Mean nearest-neighbour distance and elastic constant C33 in crystals of space group P-3m1

Using UPET and the PET-OMat-S method, we computed the mean nearest-neighbour distance and elastic constant C33 for 8 crystals of space group P-3m1, and the table gathers them in one place.

| crystal | mean nearest-neighbour distance (Å) | C33 (GPa) |
|---|---|---|
| HfTaVC3 | 2.1926 | 481.95 |
| Nb4Cr2C3 | 2.1130 | 390.06 |
| MnFe2Ni9 | 2.4917 | 358.54 |
| Ba2MnCrO6 | 2.1263 | 235.64 |
| Cu2AuBi3 | 2.7524 | 111.27 |
| SrCaCu2Sb2 | 2.8450 | 56.56 |
| KAgCl2 | 2.9213 | 48.97 |
| SrCa2As2 | 3.0077 | 42.50 |

No crystal here exceeds HfTaVC3 in elastic constant C33, which reaches 481.95 GPa, and none falls below SrCa2As2, at 42.50 GPa. There is a general tendency in the table for a larger mean nearest-neighbour distance to go along with a lower elastic constant C33. Compare HfTaVC3 and Nb4Cr2C3: the mean nearest-neighbour distance is larger for HfTaVC3 (2.1926 Å, against 2.1130 Å), while the elastic constant C33 is higher (481.95 GPa, against 390.06 GPa).